## Crystals that contain cadmium: band gaps

Here we list 18 crystals that contain cadmium together with their band gaps. The values are results of G0W0@PBE calculations that we run in ABINIT 10.8.3. The crystal structures used here are relaxed beforehand with PBEsol. The column for mean atomic mass comes from the formula alone.

| crystal | structure | mean atomic mass (u) | band gap (eV) |
|---|---|---|---|
| MgZnCdO3 | P3m1 | 42 | 2.4 |
| KCdF3 | cubic perovskite | 42 | 6.2 |
| ZnCdF4 | Cmmm | 42 | 6.0 |
| CdHF | half-Heusler | 44 | 3.6 |
| RbCdF3 | cubic perovskite | 51 | 6.2 |
| CdZnS2 | P-4m2 | 60 | 2.5 |
| MgCdSeS | P3m1 | 62 | 3.0 |
| ZnCd2S3 | P3m1 | 64 | 2.2 |
| CaCd2P2 | P-3m1 | 65 | 1.5 |
| MgCd2SeS2 | P3m1 | 65 | 1.9 |
| CsCdCl3 | cubic perovskite | 70 | 3.7 |
| Zn2CdSe2S | P3m1 | 72 | 1.9 |
| CdS | rock salt | 72 | 1.3 |
| Cd3SeS2 | P3m1 | 80 | 1.4 |
| Cd2SeS | P-4m2 | 84 | 1.6 |
| CdSe | wurtzite | 96 | 1.3 |
| MgCdTe2 | P-4m2 | 98 | 2.5 |
| CdTe | wurtzite | 120 | 1.5 |

Averaging the band gap gives 5.5 eV over the 4 crystals that contain fluorine and 2.0 eV over the others. As a rule, where the mean atomic mass is higher, the band gap is smaller. Compare MgCdTe2 with CaCd2P2: MgCdTe2 has the higher mean atomic mass, 98 u against 65 u, while its band gap of 2.5 eV is larger than the 1.5 eV of CaCd2P2.